Overview of elastic constant C12, elastic constant C33, mean nearest-neighbour distance and elastic constant C11 in crystals of space group P3m1

For 10 crystals of space group P3m1, the elastic constant C12, elastic constant C33, mean nearest-neighbour distance and elastic constant C11 were calculated with PET-OMAD-S in UPET. The results are given below.

```
crystal	C12 (GPa)	C33 (GPa)	mean nearest-neighbour distance (Å)	C11 (GPa)
Ba2NiPtS6	32.5	24.57	2.4905	81
ZrVWC3	165.7	458.33	2.1555	502
NbSi4C5	87.1	428.43	1.9119	393
GaIn4As3N8	144.4	194.49	2.0492	169
Zr2HfCN2	127.4	386.65	2.2693	422
MgCd2S3	47.6	90.94	2.4828	86
PdPtSbAs	109.1	199.68	2.6575	149
MgZn2CdS4	51.1	116.04	2.3622	96
MgCd5Te3Se3	35.0	70.42	2.6932	66
Mg2CdAsP	54.0	93.35	2.6526	102
```

Crystals with a higher elastic constant C11 tend to have a smaller mean nearest-neighbour distance, though not without exception. One exception is PdPtSbAs compared with MgCd2S3. Its elastic constant C11 of 149 GPa exceeds the 86 GPa of MgCd2S3, while its mean nearest-neighbour distance of 2.6575 Å is larger than the 2.4828 Å of MgCd2S3. Across the table, MgCd5Te3Se3 is at the top end of the mean nearest-neighbour distance range with 2.6932 Å, and NbSi4C5 is at the bottom end with 1.9119 Å.